This table covers 12 crystals of space group Ibam. It shows the lattice parameter b and density of each. The values were computed with MACE-MPA-0+D3(BJ), using MACE 0.3.16.

```
crystal    b (Å)  density (g/cm³)
BeI2     11.0327            4.525
GeSe2     9.3925            4.396
CuSiO3   10.0498            4.029
SiSe2     9.4978            3.607
SnS2      8.6337            3.569
BeBr2    10.6954            3.482
Mg7SiN6  10.1481            3.012
GeS2      8.9857            2.995
K2MnS2   12.5402            2.447
MgSiO3   10.7766            2.348
SiS2      9.8918            2.110
BeCl2     9.6191            1.958
```

In this table, the lattice parameter b and the density show no clear relation. In the series SiS2 9.8918 Å, GeS2 8.9857 Å, SnS2 8.6337 Å, one element moves down its group. The lattice parameter b decreases every time.

The lattice parameter b ranges from 8.6337 Å to 12.5402 Å. The low end is SnS2. The high end is K2MnS2. Compare SiSe2 with BeCl2. Their lattice parameters b are close, 9.4978 Å and 9.6191 Å. Their densities are not, 3.607 g/cm³ and 1.958 g/cm³.